Calculated mean nearest-neighbour distance and transverse speed of sound of crystals of space group P4/mmm that contain lanthanum

We calculated the mean nearest-neighbour distance and transverse speed of sound of 18 crystals of space group P4/mmm that contain lanthanum with MACE-MPA-0, using MACE 0.3.16, and collected the results in the table below.

```json
[
  {"crystal": "LaScAl2O6", "mean nearest-neighbour distance (Å)": 2.00, "transverse speed of sound (km/s)": 4.42},
  {"crystal": "La2NiSiO6", "mean nearest-neighbour distance (Å)": 2.00, "transverse speed of sound (km/s)": 4.00},
  {"crystal": "La3Al2RuO9", "mean nearest-neighbour distance (Å)": 2.06, "transverse speed of sound (km/s)": 3.51},
  {"crystal": "La2ScAlO6", "mean nearest-neighbour distance (Å)": 2.09, "transverse speed of sound (km/s)": 4.12},
  {"crystal": "NaLaRu2O6", "mean nearest-neighbour distance (Å)": 2.13, "transverse speed of sound (km/s)": 2.78},
  {"crystal": "La2ScGaO6", "mean nearest-neighbour distance (Å)": 2.13, "transverse speed of sound (km/s)": 3.77},
  {"crystal": "KLaTiRuO6", "mean nearest-neighbour distance (Å)": 2.13, "transverse speed of sound (km/s)": 3.61},
  {"crystal": "RbLaRu2O6", "mean nearest-neighbour distance (Å)": 2.15, "transverse speed of sound (km/s)": 2.92},
  {"crystal": "La2ScTiO6", "mean nearest-neighbour distance (Å)": 2.15, "transverse speed of sound (km/s)": 3.79},
  {"crystal": "NaLaHf2O6", "mean nearest-neighbour distance (Å)": 2.21, "transverse speed of sound (km/s)": 3.28},
  {"crystal": "KLaHf2O6", "mean nearest-neighbour distance (Å)": 2.22, "transverse speed of sound (km/s)": 3.46},
  {"crystal": "CsLaHf2O6", "mean nearest-neighbour distance (Å)": 2.24, "transverse speed of sound (km/s)": 3.29},
  {"crystal": "KLaZr2O6", "mean nearest-neighbour distance (Å)": 2.25, "transverse speed of sound (km/s)": 3.90},
  {"crystal": "LaNbC2", "mean nearest-neighbour distance (Å)": 2.46, "transverse speed of sound (km/s)": 3.57},
  {"crystal": "La4BiSbO4", "mean nearest-neighbour distance (Å)": 2.63, "transverse speed of sound (km/s)": 2.10},
  {"crystal": "LaGa5Co", "mean nearest-neighbour distance (Å)": 2.68, "transverse speed of sound (km/s)": 2.74},
  {"crystal": "LaNdS2", "mean nearest-neighbour distance (Å)": 2.91, "transverse speed of sound (km/s)": 2.59},
  {"crystal": "AcLa", "mean nearest-neighbour distance (Å)": 3.86, "transverse speed of sound (km/s)": 1.51}
]
```

As a rule, a higher transverse speed of sound comes with a smaller mean nearest-neighbour distance here, with some exceptions. Compare KLaZr2O6 and NaLaRu2O6. The transverse speed of sound is 3.90 km/s for KLaZr2O6 and 2.78 km/s for NaLaRu2O6, so KLaZr2O6 has the higher transverse speed of sound. Still, its mean nearest-neighbour distance of 2.25 Å is larger than the 2.13 Å of NaLaRu2O6.